For 15 crystals that contain indium, the minimum direct gaps were calculated with mTASK, using VASP, and the results are collected in the following table. The geometries were taken from an earlier relaxation carried out with r2SCAN. The column of mean atomic masses was derived from the formulas, not from the calculations.

```
crystal        structure  minimum direct gap (eV)  mean atomic mass (u)
Al11InO17       P6_3/mmc                    5.758                 23.57
Ba3In2O6          I4/mmm                    2.859                 67.06
Sc2GaIn2N5           R3m                    2.784                 45.93
Al2In3P5             R3m                    2.609                 55.33
Al3InAs4           P-43m                    2.469                 61.93
GaIn3P4             Pmm2                    2.010                 67.26
Sc2In2P3F3            C2                    1.605                 46.95
Al4InP4N             R3m                    1.111                 36.07
Ga2In3As5           Imm2                    0.770                 85.85
In7As6P              R3m                    0.708                 91.73
InCuTe2            P-4m2                    0.655                108.39
InAs         zinc blende                    0.565                 94.87
InCuSe2            P-4m2                    0.447                 84.08
Sc2In2Sb3F3           C2                    0.401                 74.18
GaIn3Sb4            Pmm2                    0.260                112.65
```

If the crystals are compared pairwise, the one with the larger minimum direct gap mostly has the lower mean atomic mass. The trend does not hold for Ba3In2O6 and Al4InP4N: although Ba3In2O6 has the larger minimum direct gap of the two (2.859 eV against 1.111 eV), its mean atomic mass of 67.06 u is higher than the 36.07 u of Al4InP4N.